### Results for crystals that contain titanium: formation energy and density of states near the Fermi level

This table lists the formation energy and density of states near the Fermi level of 10 crystals that contain titanium, calculated with RPBE in VASP.

| crystal | structure | formation energy (eV/atom) | DOS within 0.2 eV of the Fermi level (states/eV per atom) |
|---|---|---|---|
| TiMoGe | R3m | 0.074 | 0.92 |
| TiMoC | R3m | −0.439 | 0.74 |
| Ti2ZnN2 | P4mm | −0.706 | 0.53 |
| TiVWGe6 | P2 | −0.131 | 0.48 |
| Hf2TiNbN4 | I-4m2 | −1.347 | 0.45 |
| ZrTiSi2 | Pmmn | −0.533 | 0.45 |
| TiWN | P3m1 | −0.640 | 0.44 |
| Ti2PN | R-3m | −1.198 | 0.41 |
| ZrHfTiN3 | P3m1 | −1.537 | 0.37 |
| ScTiN2 | Pmmn | −1.634 | 0.33 |

The formation energy and the density of states near the Fermi level mostly move together, so a higher formation energy usually means a higher density of states near the Fermi level. ZrTiSi2 doesn't follow this tendency: its formation energy is higher than that of Ti2ZnN2 (−0.533 eV/atom against −0.706 eV/atom), yet its density of states near the Fermi level is lower (0.45 states/eV per atom against 0.53 states/eV per atom).